I used the unnamed code with PBEsol to calculate the effective electron mass and minimum direct gap of 11 crystals of space group Cm, and the table lists the results. Unlike the other columns, the mean atomic mass was not calculated but derived from the formula of each crystal.

| crystal | electron mass (mₑ) | minimum direct gap (eV) | mean atomic mass (u) |
|---|---|---|---|
| YScO3 | 2.16 | 3.8 | 36.37 |
| Sc2AlGaSiO8 | 0.91 | 3.8 | 26.36 |
| Zn3SnO4 | 0.62 | 1.5 | 47.36 |
| CaMg2ZnCd2S6 | 0.21 | 2.1 | 47.60 |
| MgZn6CdO8 | 0.15 | 0.8 | 41.06 |
| Mg2Cd3Te3Se2 | 0.11 | 1.1 | 92.66 |
| ZnCd3HgS5 | 0.09 | 0.7 | 76.35 |
| GaIn3P4 | 0.06 | 0.7 | 67.26 |
| Al5In3Sb8 | 0.05 | 0.7 | 90.84 |
| Ga5As4P | 0.04 | 0.7 | 67.93 |
| Ga3SbAsP | 0.04 | 0.3 | 72.80 |

Of the crystals in the table, 4 contain oxygen. Their mean effective electron mass is 0.96 mₑ, compared with 0.09 mₑ for the remaining ones. Crystals with a larger effective electron mass mostly have a larger minimum direct gap as well. The tendency does not hold for Zn3SnO4 and CaMg2ZnCd2S6. The effective electron mass is 0.62 mₑ for Zn3SnO4 and 0.21 mₑ for CaMg2ZnCd2S6, so it is larger for Zn3SnO4, whereas the minimum direct gap of Zn3SnO4 (1.5 eV) is smaller than that of CaMg2ZnCd2S6 (2.1 eV).